### Results for crystals that contain boron: band gaps

Listed are 10 crystals that contain boron with their band gaps, as calculated by r2SCAN in VASP. The crystal structures had been relaxed beforehand with r2SCAN+rVV10. Mean atomic masses are given for reference and were obtained from the formulae, not from the calculations.

```
crystal  structure  band gap (eV)  mean atomic mass (u)
B2O3          R-3c          5.410                 13.92
GaBBiAs        R3m          0.000                 91.11
AlBN2         C2/m          3.516                 16.45
InB2Sb3       Fmm2          0.000                 83.62
BP             R3m          1.012                 20.89
B2SbN         P3m1          0.000                 39.35
InB2N3        Fmm2          2.554                 29.74
AlBSbN          Cm          0.000                 43.39
BSbAsP         R3m          0.000                 59.62
GaBN2         Aem2          3.064                 27.14
```

Averaged over the 4 crystals that contain antimony, the band gap is 0.000 eV. For the remaining crystals the average is 2.593 eV. On the whole, the band gap is smaller where the mean atomic mass is higher, although the tendency is not strict. An exception is seen for InB2N3 and BP: InB2N3 has the higher mean atomic mass of the two (29.74 u against 20.89 u), yet its band gap is larger (2.554 eV against 1.012 eV).